## Calculated volume per atom, formation energy and density for crystals that contain titanium

The table below lists 14 crystals that contain titanium with their volume per atom, formation energy and density. All values were calculated with MACE-MPA-0 in MACE 0.3.16.

```
crystal              volume per atom (Å³)  formation energy (eV/atom)  density (g/cm³)
Hf2TiN3 (Immm)                       11.1                       −1.79            11.16
Hf2Ti2WN5 (Imm2)                     10.7                       −1.44            11.00
Hf2TiMoSi2 (P2_1/m)                  16.7                       −0.72             9.21
Hf2TiGeO8 (P-4m2)                    10.8                       −2.92             7.77
ZrHf2TiO8 (I-4)                      11.2                       −3.51             7.69
TiPbTeO2 (P4/mmm)                    19.0                       −1.29             7.26
TiCd (P4/nmm)                        19.2                       −0.06             6.92
BaSrHfTiO6 (Cm)                      13.6                       −3.38             6.69
TiCo (WC type)                       13.6                       −0.06             6.54
BaSrTi2O6 (Imm2)                     12.9                       −3.26             5.36
Ti5Se3S (Cm)                         17.9                       −1.13             5.24
MgTi3 (Cu3Au type)                   17.9                        0.16             3.90
TiGeO4 (P-6m2)                       23.1                       −2.45             2.21
ZrTiO4 (F-43m)                       28.1                       −3.19             2.00
```

In most cases, the crystal with the higher density has the smaller volume per atom. This does not hold for TiPbTeO2 and BaSrTi2O6. The density of TiPbTeO2 is higher (7.26 g/cm³ against 5.36 g/cm³), but its volume per atom of 19.0 Å³ is larger than the 12.9 Å³ of BaSrTi2O6. Although TiPbTeO2 has the larger volume per atom, it is the denser of the two. The reason is that its atoms are heavier on average: 82.9 u against 41.7 u for BaSrTi2O6. Density is mean atomic mass over volume per atom, so the heavier atoms more than make up for the extra room.